Listed: shear modulus and formation energy of 20 crystals of space group Cm. All values were calculated with PET-MAD-S 1.6 in UPET.

```
crystal         shear modulus (GPa)  formation energy (eV/atom)
Ge3C                          64.82                        0.51
Si2Ge3Sn                      37.51                        0.06
Si12Ge3Sn                     49.38                        0.04
BaSrMg2                        8.76                       -0.02
AlGa3Sb2N2                    39.12                       -0.11
HfW3Si6Ge2                   140.20                       -0.18
Al3Ga3Bi2Sb3As                29.27                       -0.20
Al2In3Sb4As                   23.89                       -0.27
Al2In4As3N3                   37.48                       -0.38
Ga5InP6                       46.22                       -0.47
Al5SbAs3P                     38.51                       -0.54
Cd7Te5SeS                     12.89                       -0.63
ZnCd3Se4                      17.60                       -0.78
MgCd5TeSe5                    15.63                       -0.84
Cs3KSe6                        6.29                       -0.98
Zr5HfC3N3                    139.16                       -1.43
Zr4Hf4C3N5                   153.52                       -1.69
Zr4HfTaNbN7                  104.55                       -1.71
Sc5InN6                       67.67                       -1.75
YSc3Al2N6                    114.38                       -1.77
```

Formation energy: maximum for Ge3C (0.51 eV/atom), minimum for YSc3Al2N6 (-1.77 eV/atom). No clear relation between the formation energy and the shear modulus is seen in this table. Mean formation energy: -1.61 eV/atom for the 3 crystals that contain zirconium, -0.49 eV/atom for all others.